Comparing band gaps among crystals with the antifluorite structure

For 7 crystals with the antifluorite structure, the band gaps were computed with r2SCAN. The program used was GPAW 26.7.0. The table summarises the results. All structures had been relaxed beforehand, using PBEsol. The mean atomic mass given in the table is not a result of the calculations. It follows directly from the chemical formula.

```
crystal  mean atomic mass (u)  band gap (eV)
Li2Se                   30.95          3.455
Li2Te                   47.16          2.898
Ca2Si                   36.08          0.753
Al2Cu                   39.17          0.000
Li2O                     9.96          5.764
Na2S                    26.01          3.112
Li2S                    15.31          3.858
```

Broadly speaking, the mean atomic mass decreases as the band gap increases in this set, so that a larger band gap generally means a lower mean atomic mass. The tendency does not hold for every pair. Compare Li2Se and Na2S: Li2Se has the larger band gap (3.455 eV against 3.112 eV), while its mean atomic mass is higher (30.95 u against 26.01 u).

In the series Li2O 5.764 eV, Li2S 3.858 eV, Li2Se 3.455 eV, Li2Te 2.898 eV, a single element is replaced by the next one down its group, and each replacement lowers the band gap. Among these crystals, the band gap is largest for Li2O and smallest for Al2Cu, with values of 5.764 eV and 0.000 eV respectively.